## Crystals that contain gallium: formation energy, bulk modulus and transverse speed of sound

Calculations with PET-OMAD-S+D3(BJ) in UPET give the formation energy, bulk modulus and transverse speed of sound of the 11 crystals that contain gallium listed here.

```
crystal              formation energy (eV/atom)  bulk modulus (GPa)  transverse speed of sound (km/s)
Al3GaIn2Sb2As4 (C2)                     -0.1539               60.54                              2.28
AlGaIn3As5 (Cm)                         -0.1925               63.14                              2.27
Al3GaInAs5 (Pm)                         -0.2828               68.53                              2.68
Ga5As4P (R3m)                           -0.2833               73.13                              2.73
Zn3AlGaN4 (Cc)                          -0.3625              101.26                              2.44
Sc2GaIn3N6 (C2/m)                       -0.7176              205.48                              3.85
YGaN2 (Pmc2_1)                          -1.1078              138.31                              2.38
Sc2AlGaInN5 (Cm)                        -1.1591              203.93                              4.59
Sc2Al3GaN6 (P3m1)                       -1.4852              232.82                              5.85
Y2ScGaN4 (P2/m)                         -1.5370              178.80                              4.15
Sc6GaN7 (R-3m)                          -1.9538              215.66                              5.46
```

As a rule, a higher bulk modulus goes with a lower formation energy, though the pattern is not strict. The trend does not hold everywhere. Compared with Y2ScGaN4, Sc2GaIn3N6 has a higher bulk modulus (205.48 GPa against 178.80 GPa), but its formation energy is higher (-0.7176 eV/atom against -1.5370 eV/atom).